This report covers 9 crystals of three elements. Their effective hole mass, effective electron mass and longitudinal speed of sound were obtained from r2SCAN+D3(BJ) calculations carried out in GPAW 26.7.0 and are given in the following table. Unlike the other columns, the mean atomic mass was not calculated but derived from the formula.

```json
[
  {"crystal": "CsPbI3", "structure": "cubic perovskite", "hole mass (mₑ)": 0.1, "electron mass (mₑ)": 0.17, "longitudinal speed of sound (km/s)": 2.444, "mean atomic mass (u)": 144.2},
  {"crystal": "CsPbBr3", "structure": "cubic perovskite", "hole mass (mₑ)": 0.2, "electron mass (mₑ)": 0.22, "longitudinal speed of sound (km/s)": 2.732, "mean atomic mass (u)": 116.0},
  {"crystal": "CsPbCl3", "structure": "cubic perovskite", "hole mass (mₑ)": 0.2, "electron mass (mₑ)": 0.27, "longitudinal speed of sound (km/s)": 3.138, "mean atomic mass (u)": 89.3},
  {"crystal": "AlGa2Sb3", "structure": "I-4m2", "hole mass (mₑ)": 0.1, "electron mass (mₑ)": 0.07, "longitudinal speed of sound (km/s)": 4.477, "mean atomic mass (u)": 88.6},
  {"crystal": "AlGa2As3", "structure": "I-4m2", "hole mass (mₑ)": 0.2, "electron mass (mₑ)": 0.09, "longitudinal speed of sound (km/s)": 5.409, "mean atomic mass (u)": 65.2},
  {"crystal": "KNaTe", "structure": "P4/nmm", "hole mass (mₑ)": 0.8, "electron mass (mₑ)": 0.25, "longitudinal speed of sound (km/s)": 3.304, "mean atomic mass (u)": 63.2},
  {"crystal": "LiZnAs", "structure": "half-Heusler", "hole mass (mₑ)": 0.2, "electron mass (mₑ)": 0.09, "longitudinal speed of sound (km/s)": 5.147, "mean atomic mass (u)": 49.1},
  {"crystal": "GaBP2", "structure": "P-4m2", "hole mass (mₑ)": 0.2, "electron mass (mₑ)": 0.26, "longitudinal speed of sound (km/s)": 7.998, "mean atomic mass (u)": 35.6},
  {"crystal": "LiZnP", "structure": "half-Heusler", "hole mass (mₑ)": 0.2, "electron mass (mₑ)": 0.31, "longitudinal speed of sound (km/s)": 6.362, "mean atomic mass (u)": 34.4}
]
```

The longitudinal speed of sound ranges from 2.444 km/s for CsPbI3 to 7.998 km/s for GaBP2. Where the longitudinal speed of sound is higher, the mean atomic mass is usually lower. This does not hold for AlGa2Sb3 and KNaTe. The longitudinal speed of sound is 4.477 km/s for AlGa2Sb3 and 3.304 km/s for KNaTe, while the mean atomic mass is 88.6 u and 63.2 u, so the mean atomic mass of AlGa2Sb3 is higher.